**Table of band gap and effective hole mass for crystals that contain oxygen**

For this part of the report, 10 crystals that contain oxygen were calculated with LAK in VASP, and their band gap and effective hole mass are given in the table. Calculations like these said nothing about whether the crystals can all be made. Some of them have never been more than paper structures.

| crystal | structure | band gap (eV) | hole mass (mₑ) |
|---|---|---|---|
| NbPO5 | P4/nmm | 3.7 | 2.02 |
| TiSi2O6 | C2 | 4.8 | 2.78 |
| La2SO2 | P-3m1 | 3.5 | 1.72 |
| TiSn3O8 | I-42m | 2.8 | 2.07 |
| Zr2HfTiO8 | P-1 | 2.9 | 2.16 |
| V2O5 | Pmmn | 2.0 | 2.28 |
| LuYO3 | P3m1 | 4.8 | 0.96 |
| CeO2 | fluorite | 2.1 | 1.49 |
| BaTiAl2O6 | P4/mmm | 0.7 | 2.02 |
| TaSn2BiO6 | R-3 | 2.3 | 0.60 |

Across the table, the effective hole mass did not follow the band gap in any clear way.